Computed net spin moment per atom and density of states near the Fermi level across films with (0001) faces

The calculations used LDA in FLEUR MaX-R8.1 and cover 10 films with (0001) faces. For each, the table gives the net spin moment per atom and density of states near the Fermi level. All structures were first relaxed with PBE, a method other than the one used here.

| crystal | crystal structure | film | net moment per atom (μB) | DOS within 0.2 eV of the Fermi level (states/eV per atom) |
|---|---|---|---|---|
| Co2Cu(0001) | – | 12 Å, Cu at the surface | 1.0 | 0.8 |
| Co2Rh(0001) | – | 12 Å, Rh at the surface | 1.2 | 1.2 |
| GaRu3(0001) | P6_3/mmc | 4.4 Å | 0.0 | 1.2 |
| Co2Ru(0001) | CdI2 type | 18.7 Å | 0.9 | 1.6 |
| Mg2MnAu(0001) | – | 8 Å, Mn at the surface | 1.0 | 0.5 |
| Ni(0001) | hcp | 6.1 Å | 0.6 | 2.2 |
| Co2Ir(0001) | – | 12 Å, Ir at the surface | 1.1 | 1.2 |
| Co(0001) | – | 12 Å, Co at the surface | 1.6 | 0.9 |
| FeCo2(0001) | CdI2 type | 12.3 Å | 1.9 | 1.5 |
| Mn3Sn(0001) | P6_3/mmc | 6.5 Å | 2.2 | 1.6 |

The density of states near the Fermi level is highest for Ni(0001) and lowest for Mg2MnAu(0001). For these crystals, knowing the density of states near the Fermi level says little about the net spin moment per atom.